Set out below are the band gap, surface energy, electron affinity and mean nearest-neighbour distance of 11 films with (11-20) faces that contain oxygen. Every value was calculated with the unnamed plane-wave code, using r2SCAN.

| crystal | crystal structure | film | band gap (eV) | surface energy (J/m²) | electron affinity (eV) | mean nearest-neighbour distance (Å) |
|---|---|---|---|---|---|---|
| La2MgMnO6(11-20) | R-3 | 8.2 Å | 1.8 | 1.3 | 4.179 | 1.98 |
| NaTaO3(11-20) | R3c | 5.5 Å | 4.4 | 1.0 | 1.705 | 1.97 |
| LuGaO3(11-20) | R3c | 10.8 Å | 3.4 | 1.4 | 3.490 | 1.94 |
| InGaZnO4(11-20) | R3m | 8.2 Å | 1.9 | 1.2 | 4.330 | 1.94 |
| Mg2ZnCdO4(11-20) | P3m1 | 5.0 Å | 2.2 | 1.2 | 3.526 | 1.94 |
| LiSbO3(11-20) | R-3 | 5.2 Å | 2.6 | 1.1 | 4.696 | 1.94 |
| CaRu2O6(11-20) | P-31m | 10.4 Å | 0.3 | 0.9 | 5.077 | 1.91 |
| MgAlInO4(11-20) | R3m | 6.6 Å | 2.4 | 1.4 | 3.618 | 1.90 |
| ZrGe2O6(11-20) | P-31m | 9.8 Å | 4.2 | 1.4 | 3.631 | 1.87 |
| RbSrCO3F(11-20) | P-6m2 | 7.9 Å | 4.2 | 0.5 | 1.313 | 1.84 |
| MgSiO3(11-20) | R-3 | 9.4 Å | 4.4 | 1.6 | 2.579 | 1.77 |

The band gap and the electron affinity broadly move in opposite directions: where the one is larger, the other is usually smaller. Compare LiSbO3(11-20) with La2MgMnO6(11-20): the band gap is larger for LiSbO3(11-20) (2.6 eV, against 1.8 eV), whereas the electron affinity is larger (4.696 eV, against 4.179 eV).